## Calculated band gap, effective electron mass, density and mean nearest-neighbour distance for crystals that contain gallium

Below, the band gap, effective electron mass, density and mean nearest-neighbour distance of 7 crystals that contain gallium are shown. These values were obtained from PBEsol calculations in Quantum ESPRESSO.

| crystal | structure | band gap (eV) | electron mass (mₑ) | density (g/cm³) | mean nearest-neighbour distance (Å) |
|---|---|---|---|---|---|
| Al2Ga4SbAs4P | C2 | 0.57 | 0.059 | 4.7 | 2.4443 |
| Ga3InN4 | P3m1 | 0.69 | 0.110 | 6.4 | 1.9629 |
| YAl3Ga3InN8 | Pm | 1.90 | 0.224 | 5.1 | 1.9423 |
| AlGa6InO12 | P1 | 2.15 | 0.243 | 5.8 | 1.8625 |
| AlGa2N3 | Imm2 | 2.44 | 0.213 | 5.2 | 1.9095 |
| Sc3Al3Ga2N8 | Pm | 2.80 | 0.297 | 4.1 | 1.9347 |
| GaAlN2 | Pmn2_1 | 2.89 | 0.254 | 4.7 | 1.9029 |

The band gap ranges from 0.57 eV for Al2Ga4SbAs4P to 2.89 eV for GaAlN2. Crystals with a larger band gap mostly have a larger effective electron mass as well. This is a tendency, not a strict rule. AlGa2N3 is an exception. Its band gap is larger than that of YAl3Ga3InN8 (2.44 eV against 1.90 eV). Yet its effective electron mass, 0.213 mₑ, is smaller than that of YAl3Ga3InN8, 0.224 mₑ.

Band gaps calculated with PBEsol are usually smaller than measured ones.